The change in volume per atom and distance to the site's neighbours below are computed values. We got them with GFN1-xTB in tblite, for 12 point defects in crystals that contain germanium.

```
crystal	crystal structure	defect	change in volume (%)	mean distance to neighbours (Å)
Si7Ge	R-3m	Sb-doped, +0.8% biaxial strain in the (0001) plane, cell of 32 atoms	1.35	2.74
Si4Ge3Sn	P3m1	Pb-doped, cell of 32 atoms	0.57	2.66
Si2GeSn2	Imm2	25% As	-0.88	2.49
Si7Ge9	P3m1	Sb-doped, cell of 48 atoms	0.72	2.67
Ge5Sn3	P3m1	20% P	-2.26	2.50
Si3Ge4Sn	Amm2	Al-doped, −2% biaxial strain in the (001) plane, cell of 32 atoms	0.04	2.48
Si5Ge3	Pmm2	Sb-doped, +1.5% biaxial strain in the (001) plane, cell of 32 atoms	0.41	2.63
Si2Ge3Sn	I-4m2	10% Ga, +1% biaxial strain in the (001) plane	0.59	2.53
SiGe7	P-43m	P-doped, cell of 32 atoms	-0.21	2.50
Si3GeSn	Cm	Bi-doped, cell of 30 atoms	0.50	2.67
Si3Ge2	C2/m	Mg-doped, cell of 30 atoms	1.27	2.59
Si3Ge2SnC2	P3m1	In-doped, cell of 32 atoms	-1.12	2.24
```

- Put the change in volume per atom next to the distance to the site's neighbours. Mostly, when one goes up, so does the other.
- But look at Mg-doped Si3Ge2 and Bi-doped Si3GeSn. Mg-doped Si3Ge2 has the larger change in volume per atom, 1.27 % against 0.50 %. Yet its distance to the site's neighbours is smaller: 2.59 Å against 2.67 Å.
- Here's another one. Al-doped Si3Ge4Sn has the larger change in volume per atom, 0.04 % against -2.26 % for Ge5Sn3 with 20% P. But its distance to the site's neighbours is smaller: 2.48 Å against 2.50 Å.
- Split the table. The 7 crystals that contain tin have a mean distance to the site's neighbours of 2.51 Å. The others have 2.63 Å.
- The distance to the site's neighbours runs from 2.24 Å for In-doped Si3Ge2SnC2 up to 2.74 Å for Sb-doped Si7Ge.